# Crystals that contain silicon compared by band gaps

Calculated values only: band gaps of 15 crystals that contain silicon, obtained with GPAW 26.7.0 at the PBEsol level. Before these calculations, all structures had been relaxed using r2SCAN. The column for mean atomic mass is taken from the formula of each crystal.

```
crystal             mean atomic mass (u)  band gap (eV)
HfTi3Si4 (P2_1/m)                  54.30           0.00
SiGeSn2S8 (Pmmm)                   49.55           0.00
CoPt3Si4 (Cm)                      94.56           0.00
Si5Sn2C (Cmm2)                     48.73           0.00
CoNiPd2Si4 (Pm)                    55.35           0.00
ZrTa2WSi4 (Pmm2)                   93.66           0.00
WMoSiC (Pmm2)                      79.97           0.00
MgAu2SiSe3S (Cm)                   89.41           0.22
Si7Ge (Amm2)                       33.65           0.47
SiGe (zinc blende)                 50.36           0.55
CaMgSi2P4 (I-4)                    30.56           1.21
SiC (P3m1)                         20.05           1.89
Zn2SiO4 (I-42d)                    31.83           2.74
SnSiO4 (P-6m2)                     35.13           2.75
Si3SnO8 (Pmmm)                     27.58           2.88
```

- Averaged over the 3 crystals that contain oxygen, the band gap is 2.79 eV, against 0.36 eV for the rest.
- The mean atomic mass mostly runs against the band gap here, with some exceptions.
- Compare MgAu2SiSe3S with SiGeSn2S8. The band gap of MgAu2SiSe3S is 0.22 eV, that of SiGeSn2S8 0.00 eV, and yet the mean atomic mass of MgAu2SiSe3S (89.41 u) is higher than that of SiGeSn2S8 (49.55 u).